**Computed Fermi velocity and density of states near the Fermi level of crystals of two elements**

The following table gives calculated Fermi velocity and density of states near the Fermi level for 18 crystals of two elements. The calculations used PBEsol as implemented in CP2K. The geometries used here come from an earlier relaxation with r2SCAN. The mean atomic mass is not a calculated result but follows directly from the chemical formula.

```
crystal,structure,mean atomic mass (u),mean Fermi velocity (×10⁵ m/s),DOS within 0.2 eV of the Fermi level (states/eV per atom)
FeB,Cmcm,33,3.4,0.633
MgCu2,I4/mmm,50,9.8,0.335
MoB,Cmcm,53,5.7,0.454
Fe3As,Cu3Au type,61,3.8,0.680
Cu3Pd,Cu3Au type,74,6.7,0.400
Cu3Pd,I4/mmm,74,7.6,0.345
TiRu,CsCl type,74,7.3,0.250
ZrNi,Cmcm,75,3.2,0.659
Zr2Cu,I4/mmm,82,4.0,0.623
PtB,Cmcm,103,5.6,0.356
Ag3Pd,I4/mmm,108,9.6,0.301
Cu2Pb,I4/mmm,111,9.7,0.393
Ta2C,CdI2 type,125,4.6,0.235
Ta2V,I4/mmm,138,4.0,1.541
HfRu,CsCl type,140,7.1,0.222
RuW,Cmmm,142,4.8,0.468
LiAu3,I4/mmm,149,10.9,0.224
Au3Pd,I4/mmm,174,8.8,0.343
```

Crystals with a higher density of states near the Fermi level generally have a lower Fermi velocity. Take Cu2Pb and Ta2C. The density of states near the Fermi level of Cu2Pb is higher, 0.393 states/eV per atom against 0.235 states/eV per atom, but its Fermi velocity, 9.7 ×10⁵ m/s, is higher than that of Ta2C, 4.6 ×10⁵ m/s. A close match in density of states near the Fermi level between HfRu (0.222 states/eV per atom) and LiAu3 (0.224 states/eV per atom) does not extend to the Fermi velocity, which is 7.1 ×10⁵ m/s and 10.9 ×10⁵ m/s respectively.